Crystals of space group R3m and their net spin moment per atom and band gap on the k-point mesh

Below you'll find 17 crystals of space group R3m with their net spin moment per atom and band gap on the k-point mesh. These are calculated values. The method was PBE+U, run in VASP 6.6.1. Zero stands for any gap under 0.1 eV.

```json
[
  {"crystal": "GdMg16Al12", "net moment per atom (μB)": 0.25, "gap on the k-point mesh (eV)": 0.00},
  {"crystal": "Gd2MgPt9", "net moment per atom (μB)": 1.18, "gap on the k-point mesh (eV)": 0.00},
  {"crystal": "Gd3MgCo8", "net moment per atom (μB)": 1.06, "gap on the k-point mesh (eV)": 0.00},
  {"crystal": "Mg2Mn9GaO16", "net moment per atom (μB)": 1.36, "gap on the k-point mesh (eV)": 0.00},
  {"crystal": "MnCr3Ag2O8", "net moment per atom (μB)": 0.93, "gap on the k-point mesh (eV)": 0.00},
  {"crystal": "Ba2Gd3Al9", "net moment per atom (μB)": 1.59, "gap on the k-point mesh (eV)": 0.00},
  {"crystal": "KCr11O17", "net moment per atom (μB)": 1.14, "gap on the k-point mesh (eV)": 0.00},
  {"crystal": "NaMn3Fe2O8", "net moment per atom (μB)": 0.86, "gap on the k-point mesh (eV)": 0.20},
  {"crystal": "Eu3GeO5", "net moment per atom (μB)": 2.33, "gap on the k-point mesh (eV)": 0.52},
  {"crystal": "Sr4MnRe2O12", "net moment per atom (μB)": 0.26, "gap on the k-point mesh (eV)": 0.77},
  {"crystal": "Cr3SbO7", "net moment per atom (μB)": 0.82, "gap on the k-point mesh (eV)": 0.85},
  {"crystal": "Cr3PO7", "net moment per atom (μB)": 0.82, "gap on the k-point mesh (eV)": 0.89},
  {"crystal": "Cr3AsO7", "net moment per atom (μB)": 0.82, "gap on the k-point mesh (eV)": 0.95},
  {"crystal": "Co3PO7", "net moment per atom (μB)": 0.00, "gap on the k-point mesh (eV)": 1.12},
  {"crystal": "MnPb2Sb6O18", "net moment per atom (μB)": 0.18, "gap on the k-point mesh (eV)": 1.88},
  {"crystal": "Fe3PO7", "net moment per atom (μB)": 0.00, "gap on the k-point mesh (eV)": 2.69},
  {"crystal": "Ca2V2PbO8", "net moment per atom (μB)": 0.00, "gap on the k-point mesh (eV)": 3.29}
]
```

The series Cr3PO7 0.89 eV, Cr3AsO7 0.95 eV, Cr3SbO7 0.85 eV changes only one element, down the periodic table. The band gap on the k-point mesh is not monotonic here. Crystals with a larger band gap on the k-point mesh mostly have a smaller net spin moment per atom. It is a tendency, not a strict rule. Eu3GeO5 is one case that doesn't fit. Its band gap on the k-point mesh of 0.52 eV is larger than the 0.00 eV of GdMg16Al12. Its net spin moment per atom of 2.33 μB is larger than the 0.25 μB of GdMg16Al12. The mean band gap on the k-point mesh is 0.00 eV for the 4 crystals that contain gadolinium. It is 1.01 eV for all others.